Worked example with crystals of three elements: degree of spin polarisation near the Fermi level, mean nearest-neighbour distance and maximum atomic spin moment

Here we look at 10 crystals of three elements. For each one, the table gives the degree of spin polarisation near the Fermi level, mean nearest-neighbour distance and maximum atomic spin moment as calculated with PBEsol using GPAW.

```
crystal   structure  degree of spin polarisation (%)  mean nearest-neighbour distance (Å)  max. spin moment of an atom (μB)
CaMn2Se3      P-3m1                            27.83                                2.717                             4.163
CrPtSb2       P-3m1                             6.02                                2.733                             2.860
FeCoNi2        Pmm2                            54.15                                2.456                             2.744
MnCoNi2        C2/m                             1.89                                2.440                             2.458
Li2VSe2       P-4m2                            96.05                                2.533                             2.373
CrMoN2       P4/mmm                            11.56                                2.091                             2.184
Co5CuAg2       P3m1                            59.17                                2.486                             1.678
In3CoAu2       P3m1                            39.91                                2.749                             1.459
VSeO         Pmn2_1                            65.62                                2.059                             1.243
LaNi4Au       P-6m2                            43.41                                2.541                             0.283
```

Looking down the column, In3CoAu2 has the largest mean nearest-neighbour distance in the table (2.749 Å), while VSeO has the smallest (2.059 Å). In this set of crystals, the mean nearest-neighbour distance does not tell us much about the maximum atomic spin moment. The two show no clear connection.